Densities of crystals of space group Fm-3m

The values in this table are densities for 12 crystals of space group Fm-3m, calculated in the unnamed code at the r2SCAN level. Unlike the other columns, the mean atomic mass does not depend on the calculations. It is given by the formula.

\begin{tabular}{lrr}
\hline
crystal & density (g/cm³) & mean atomic mass (u) \\
\hline
Ni3Si & 8.09 & 51.0 \\
Al2Cu & 4.14 & 39.2 \\
TiSi3 & 3.71 & 33.0 \\
AlCu3 & 7.48 & 54.4 \\
AlNi3 & 7.52 & 50.8 \\
Sn3Se & 7.10 & 108.8 \\
Rb2InAgF6 & 4.76 & 50.8 \\
ZrSF6 & 2.69 & 29.7 \\
Si3S & 3.22 & 29.1 \\
Rb2TlRhF6 & 5.22 & 59.2 \\
CoSn3 & 7.38 & 103.8 \\
In2Pt & 10.74 & 141.6 \\
\hline
\end{tabular}

- Looking at the density, the range runs from 2.69 g/cm³ for ZrSF6 up to 10.74 g/cm³ for In2Pt.
- On the whole, the density rises along with the mean atomic mass: where the mean atomic mass is higher, the density is usually higher too.
- An example that does not fit is Sn3Se against Ni3Si: 108.8 u against 51.0 u in mean atomic mass, but 7.10 g/cm³ against 8.09 g/cm³ in density, so the density of Sn3Se is lower.
- The volume per atom explains why Sn3Se is less dense than Ni3Si despite its heavier atoms. In Sn3Se it is 25.4 Å³, in Ni3Si it is 10.5 Å³, and density is mean atomic mass divided by that volume.
- Ni3Si and Rb2InAgF6 have nearly the same mean atomic mass (51.0 u and 50.8 u), but their densities differ clearly, at 8.09 g/cm³ and 4.76 g/cm³.
- Averaged over the 3 entries that contain fluorine, the density is 4.22 g/cm³, compared with 6.60 g/cm³ for the remaining ones.